Computed surface energy and mean nearest-neighbour distance for films that contain aluminium

For 12 films that contain aluminium, the table gives the surface energy and mean nearest-neighbour distance as calculated with EAM in LAMMPS 22 Jul 2025.

| crystal | crystal structure | film | surface energy (J/m²) | mean nearest-neighbour distance (Å) |
|---|---|---|---|---|
| AlCo(110) | CsCl type | 3.9 Å | 3.05 | 2.445 |
| Al2CoNi(100) | P2_1 | 13.7 Å | 2.50 | 2.386 |
| Al2CoNi2(010) | Imm2 | 3.5 Å | 2.48 | 2.518 |
| AlCu(11-20) | R-3m | 8.3 Å | 1.43 | 2.570 |
| Al3Cu4(11-20) | R-3m | 4.0 Å | 1.27 | 2.523 |
| AlAg(11-20) | R-3m | 13.3 Å | 1.12 | 2.797 |
| TiAl2(010) | Cmmm | 12.1 Å | 1.09 | 2.814 |
| Al4Ag(100) | C2/m | 12.3 Å | 1.08 | 2.786 |
| Al7Cu(010) | Cmmm | 5.8 Å | 1.08 | 2.632 |
| Al3Ag(001) | C2/m | 14.4 Å | 1.03 | 2.830 |
| Al6Co(100) | C2/m | 8.6 Å | 0.71 | 2.532 |
| MgAl(10-10) | R-3m | 8.8 Å | 0.71 | 2.875 |

Crystals with a higher surface energy tend to have a smaller mean nearest-neighbour distance. Compared with Al6Co(100), TiAl2(010) has the higher surface energy (1.09 J/m² against 0.71 J/m²), yet its mean nearest-neighbour distance is larger, at 2.814 Å against 2.532 Å. In the table, the largest mean nearest-neighbour distance belongs to MgAl(10-10) (2.875 Å) and the smallest mean nearest-neighbour distance to Al2CoNi(100) (2.386 Å).